The table holds calculated maximum shift of a host atom, defect formation energy and outward shift of the neighbours. It covers 9 point defects in crystals that contain barium. The calculations used r2SCAN in VASP 6.6.1.

| crystal | crystal structure | defect | max. shift of a host atom (Å) | defect formation energy (eV) | mean outward shift of neighbours (Å) |
|---|---|---|---|---|---|
| Ba3ZnRu2O9 | P-3m1 | O vacancy (next to 2 Ru), cell of 29 atoms | 0.148 | 3.67 | 0.15 |
| BaPbO3 | Imma | Pb vacancy, cell of 29 atoms | 0.330 | 8.45 | 0.11 |
| BaMg2 | P6_3/mmc | Mg vacancy (12-fold site), cell of 35 atoms | 0.141 | 0.68 | 0.02 |
| Ba2ZrTiO6 | Fm-3m | Zr vacancy, cell of 39 atoms | 0.118 | 16.56 | 0.11 |
| Ba2ZrSnO6 | Fm-3m | Sn-on-Zr antisite, cell of 40 atoms | 0.018 | 5.95 | -0.02 |
| Ba2LaTaCu2O8 | P4/mmm | Cu vacancy, cell of 27 atoms | 0.174 | 1.77 | 0.16 |
| Ba2TlPCl2 | P-6m2 | Cl-on-P antisite, cell of 24 atoms | 0.660 | -3.16 | 0.16 |
| BaCdPF | P4/nmm | F vacancy, cell of 31 atoms | 0.110 | 6.76 | 0.11 |
| BaHfS3 | I4/mcm | S vacancy (6-fold site), cell of 29 atoms | 0.251 | 3.91 | 0.25 |

There is a positive tendency. Where the outward shift of the neighbours is larger, the maximum shift of a host atom is mostly larger too. An exception: the O vacancy in Ba3ZnRu2O9 has a larger outward shift of the neighbours than the Pb vacancy in BaPbO3 (0.15 Å against 0.11 Å). Its maximum shift of a host atom is smaller all the same (0.148 Å against 0.330 Å). Likewise, the outward shift of the neighbours of the F vacancy in BaCdPF, 0.11 Å, is larger than that of the Mg vacancy in BaMg2, 0.02 Å. The maximum shift of a host atom of the F vacancy in BaCdPF is smaller, however: 0.110 Å compared with 0.141 Å. The S vacancy in BaHfS3 has the largest outward shift of the neighbours in the table, 0.25 Å. The Sn-on-Zr antisite in Ba2ZrSnO6 has the smallest outward shift of the neighbours, -0.02 Å. Defect energies here are for neutral defects. Atoms are exchanged with the pure elements.